For this table I ran GPAW 26.7.0 with PBE on 9 crystals of space group Imm2 and took their minimum direct gaps from the output. The crystal structures I started from were relaxed with r2SCAN. I added the mean atomic mass for comparison, but it comes straight from the formula rather than from the calculations.

| crystal | mean atomic mass (u) | minimum direct gap (eV) |
|---|---|---|
| Ga3Sb2P | 81 | 0.2 |
| Al2GaP3 | 36 | 1.9 |
| Sc2GeTe3Se | 89 | 0.4 |
| Al2GaAs3 | 58 | 1.5 |
| Zr2Pb4Sb2O13 | 70 | 2.1 |
| Na3LiZn2S4 | 33 | 1.6 |
| NaLaZr2O6 | 44 | 3.8 |
| SnPb2Te2Se | 145 | 0.2 |
| Al2GaSb2As | 74 | 0.6 |

Where the mean atomic mass is higher, the minimum direct gap is mostly smaller. I'd point out Zr2Pb4Sb2O13 and Na3LiZn2S4 as a counterexample. Zr2Pb4Sb2O13 has a mean atomic mass of 70 u and Na3LiZn2S4 one of 33 u, while their minimum direct gaps are 2.1 eV and 1.6 eV, so the minimum direct gap of Zr2Pb4Sb2O13 is larger.